**Films with (100) faces that contain hydrogen: calculated surface energy and band gap**

The table gives the surface energy and band gap of 7 films with (100) faces that contain hydrogen, all of which I computed at the PBE level using GPAW 26.7.0.

\begin{tabular}{lrrrr}
\hline
crystal & crystal structure & film & surface energy (J/m²) & band gap (eV) \\
\hline
ZrCoH3(100) & Cmcm & 3.5 Å & 1.5 & 0.0 \\
InHO2(100) & Pmn2\_1 & 11.7 Å & 1.1 & 1.5 \\
AlCuH4(100) & Cmmm & 11.8 Å & 0.9 & 0.0 \\
CaMgH4(100) & P2\_1/m & 11.5 Å & 0.7 & 2.6 \\
SrCaH4(100) & Pmn2\_1 & 7.5 Å & 0.5 & 3.1 \\
Na3HF2(100) & C2/m & 15.1 Å & 0.5 & 3.5 \\
BaHCl(100) & P4/nmm & 6.6 Å & 0.4 & 3.2 \\
\hline
\end{tabular}

Across the table, the band gap and the surface energy broadly move in opposite directions. Compare InHO2(100) and AlCuH4(100). The band gap of InHO2(100) is larger (1.5 eV against 0.0 eV), but its surface energy is higher (1.1 J/m² against 0.9 J/m²), contrary to the tendency. ZrCoH3(100) shows the highest surface energy in the table, 1.5 J/m², while BaHCl(100) shows the lowest, 0.4 J/m².